# Calculated values of change in volume per atom, distance to the site's neighbours, maximum gap near the Fermi level and substitution energy for point defects in crystals that contain nitrogen

For 11 point defects in crystals that contain nitrogen, the table gives the change in volume per atom, distance to the site's neighbours, maximum gap near the Fermi level and substitution energy as we calculate them with r2SCAN, using the unnamed plane-wave code.

| crystal | crystal structure | defect | change in volume (%) | mean distance to neighbours (Å) | max. gap near the Fermi level (eV) | substitution energy (eV) |
|---|---|---|---|---|---|---|
| ZnH4SeN2 | P2_1 | Cd-doped, cell of 32 atoms | 3.785 | 2.33 | 2.75 | 0.393 |
| SiGe4SnN8 | I-4 | In-doped, cell of 28 atoms | 3.175 | 2.10 | 1.27 | 1.830 |
| GaInN2 | Cm | Si-doped, cell of 36 atoms | −0.476 | 1.80 | 0.77 | −0.431 |
| Sc2InN3 | P-3m1 | Sn-doped, cell of 48 atoms | −0.234 | 2.24 | 1.17 | 0.768 |
| CdSiN2 | Pna2_1 | C-doped, cell of 32 atoms | 0.961 | 1.84 | 0.98 | 3.422 |
| Y2CN2O2 | P6_3/mmc | Si-doped, cell of 42 atoms | 1.792 | 1.57 | 2.42 | 1.911 |
| AgBC4N4 | P-43m | Al-doped, cell of 40 atoms | 5.468 | 1.96 | 4.31 | −0.088 |
| InN | wurtzite | Ta-doped, cell of 36 atoms | 0.612 | 1.97 | 0.25 | −1.773 |
| GeN2 | Pa-3 | F-doped, cell of 24 atoms | 1.942 | 2.02 | 2.59 | −1.133 |
| ZnGeN2 | Pna2_1 | Au-doped, cell of 32 atoms | 2.031 | 2.24 | 1.00 | 4.425 |
| Sc3InN4 | Pmm2 | Mn-doped, +2% biaxial strain in the (001) plane, cell of 32 atoms | −0.616 | 2.13 | 0.83 | 3.641 |

Al-doped AgBC4N4 has the largest maximum gap near the Fermi level in the table, 4.31 eV, and Ta-doped InN has the smallest maximum gap near the Fermi level, 0.25 eV. In most cases, a larger maximum gap near the Fermi level goes with a larger change in volume per atom. Sn-doped Sc2InN3 and C-doped CdSiN2 go against this tendency: Sn-doped Sc2InN3 has the larger maximum gap near the Fermi level (1.17 eV against 0.98 eV), yet its change in volume per atom is smaller, −0.234 % against 0.961 %.

Each defect is neutral, and its energy counts atoms exchanged with the pure elements.